**Calculated distance to the site's neighbours and change in volume per atom for point defects in crystals that contain gallium**

This brief covers 15 point defects in crystals that contain gallium. For each, it gives distance to the site's neighbours and change in volume per atom. The values come from PBEsol calculations run in VASP.

```
crystal     crystal structure                      defect  mean distance to neighbours (Å)  change in volume (%)
YGa3N4                   P3m1                      25% Ge                            2.896                11.798
GaSb              zinc blende                    6.25% Cd                            2.736                 0.450
GaInSb2                 P-4m2  Al-doped, cell of 32 atoms                            2.690                 0.173
ScAl2GaO6               P-3m1                    16.7% Cl                            2.677                17.484
AlGaSbP                  P3m1                      25% Hg                            2.652                 0.541
AlGa4InSb6               P3m1  Zn-doped, cell of 36 atoms                            2.616                -0.867
Al3Ga2As5                 R3m  In-doped, cell of 30 atoms                            2.601                 1.446
AlGaSbAs                 P3m1  Ti-doped, cell of 36 atoms                            2.597                 0.270
Ga3SbAsP                 P3m1  Se-doped, cell of 24 atoms                            2.563                -0.564
AlGa3P4                   R3m  Cd-doped, cell of 32 atoms                            2.486                 1.046
Ga6As5P                  P3m1                      20% Si                            2.435                -0.697
GaInN2                    R3m                     7.14% S                            2.394                 4.514
Sc6GaN7                  Immm                    16.7% Zr                            2.234                 0.805
GaIn3N4                 P-43m  Zn-doped, cell of 32 atoms                            2.044                 0.369
AlGaAsN                  P3m1                      25% Ge                            1.942                 1.057
```

There is no clear pattern between the change in volume per atom and the distance to the site's neighbours in this data. By change in volume per atom, Cd-doped AlGa3P4 and AlGaAsN with 25% Ge are almost equal, at 1.046 % and 1.057 %. By distance to the site's neighbours, they are not, at 2.486 Å and 1.942 Å.